### Table of defect formation energy, maximum shift of a host atom and maximum gap near the Fermi level: lithium interstitials in crystals that contain oxygen

We calculated the defect formation energy, maximum shift of a host atom and maximum gap near the Fermi level of 11 lithium interstitials in crystals that contain oxygen with PBEsol in VASP and give the results in the table.

| crystal | crystal structure | defect | defect formation energy (eV) | max. shift of a host atom (Å) | max. gap near the Fermi level (eV) |
|---|---|---|---|---|---|
| NaLiNb2O6 | R3 | Li interstitial, cell of 41 atoms | -0.777 | 0.42 | 2.6 |
| Zr3HfO8 | Amm2 | Li interstitial, cell of 25 atoms | 1.670 | 0.26 | 3.7 |
| YNbO4 | P2/c | Li interstitial, cell of 25 atoms | 0.519 | 0.08 | 3.6 |
| TaSbO5 | Amm2 | Li interstitial, cell of 29 atoms | -2.488 | 0.21 | 1.2 |
| SiO2 | P3_121 | Li interstitial, cell of 28 atoms | 1.311 | 0.18 | 5.5 |
| CsYO2 | P6_3/mmc | Li interstitial, cell of 33 atoms | 1.258 | 0.50 | 2.9 |
| Mg2SiO4 | Imma | Li interstitial, cell of 29 atoms | 2.569 | 0.14 | 4.7 |
| CuScO2 | R-3m | Li interstitial, cell of 29 atoms | 0.410 | 0.48 | 2.0 |
| ZnSnO3 | R32 | Li interstitial, cell of 41 atoms | -0.778 | 0.48 | 1.1 |
| Ta2O5 | Cmmm | Li interstitial, cell of 29 atoms | -1.425 | 0.11 | 2.2 |
| BaTiO3 | P4mm | Li interstitial, cell of 31 atoms | 0.618 | 0.38 | 2.0 |

No crystal here has a defect formation energy above that of the Li interstitial in Mg2SiO4, which is 2.569 eV, and none has one below that of the Li interstitial in TaSbO5, which is -2.488 eV. The maximum gap near the Fermi level and the defect formation energy tend to go together. A larger maximum gap near the Fermi level usually comes with a higher defect formation energy. The Li interstitial in NaLiNb2O6 and the Li interstitial in BaTiO3 go the other way. Although the maximum gap near the Fermi level of the Li interstitial in NaLiNb2O6 is larger (2.6 eV versus 2.0 eV), its defect formation energy of -0.777 eV is lower than the 0.618 eV found for the Li interstitial in BaTiO3.

For these energies, the defects are taken as neutral and the atoms are exchanged with the pure elements.